# Crystals that contain iridium: elastic constant C44, transverse speed of sound and minimum direct gap

Here we look at 9 crystals that contain iridium. Their elastic constant C44, transverse speed of sound and minimum direct gap were calculated in VASP 6.6.1 with PBEsol, and the table below shows the results. The mean atomic mass in the table is not a result of the calculations, since it follows directly from the chemical formula.

```
crystal         structure  C44 (GPa)  mean atomic mass (u)  transverse speed of sound (km/s)  minimum direct gap (eV)
AuIrSe2              R-3m         14                   137                               1.7                    1.051
IrF3                 R-3c         55                    62                               1.8                    1.202
Hf4CoIr3Sb4         P-43m         80                   153                               2.5                    1.207
Zr4CoIr3Sb4         P-43m         76                   124                               2.7                    1.293
IrSbSe              P2_13         75                   131                               2.8                    1.351
MgZrAlIr            F-43m        102                    84                               2.8                    1.439
IrSbS               P2_13         81                   115                               3.0                    1.516
TaIrSn       half-Heusler         87                   164                               2.4                    1.549
IrAsSe              P2_13         88                   115                               3.1                    1.771
```

Of all the crystals here, MgZrAlIr has the highest elastic constant C44 (102 GPa), while AuIrSe2 has the lowest (14 GPa). As a rule, though not without exceptions, the crystals whose minimum direct gap is larger are also those whose elastic constant C44 is higher. Contrary to this tendency, IrSbSe has a larger minimum direct gap than Hf4CoIr3Sb4 (1.351 eV against 1.207 eV), while its elastic constant C44 is lower (75 GPa against 80 GPa). Compare also TaIrSn with MgZrAlIr. Although TaIrSn has the larger minimum direct gap, 1.549 eV as opposed to 1.439 eV, the elastic constant C44 of TaIrSn is lower: 87 GPa against 102 GPa for MgZrAlIr.